Listed below are the band gap and mean nearest-neighbour distance of 9 films that contain sulfur, as calculated with PBEsol in VASP 6.6.1.

```
crystal          crystal structure                    film  band gap (eV)  mean nearest-neighbour distance (Å)
PbS(11-20)                  P6_3mc                   8.2 Å           0.86                                2.743
K2S(111)              antifluorite                  12.7 Å           2.16                                3.174
Hg5TeSe2S2(100)               Imm2                   4.3 Å           0.86                                2.547
Cs2RbKS6(010)                   Cm                  11.4 Å           1.45                                2.542
Ta2S2O3(010)                     –  13 Å, S at the surface           0.00                                2.026
TlNi2S2(101)                I4/mmm                   3.6 Å           0.00                                2.305
Hf3S4(001)                    C2/m                  16.9 Å           0.00                                2.508
NaLaS2(110)               I4_1/amd                   4.1 Å           2.90                                2.659
CoSbS(100)                  Pmn2_1                   7.2 Å           0.00                                2.213
```

In most cases, the crystal with the larger band gap also has the larger mean nearest-neighbour distance. An exception: Cs2RbKS6(010) has a band gap of 1.45 eV and PbS(11-20) one of 0.86 eV, so the band gap of Cs2RbKS6(010) is larger. Even so, the mean nearest-neighbour distance of Cs2RbKS6(010) (2.542 Å) is smaller than that of PbS(11-20) (2.743 Å).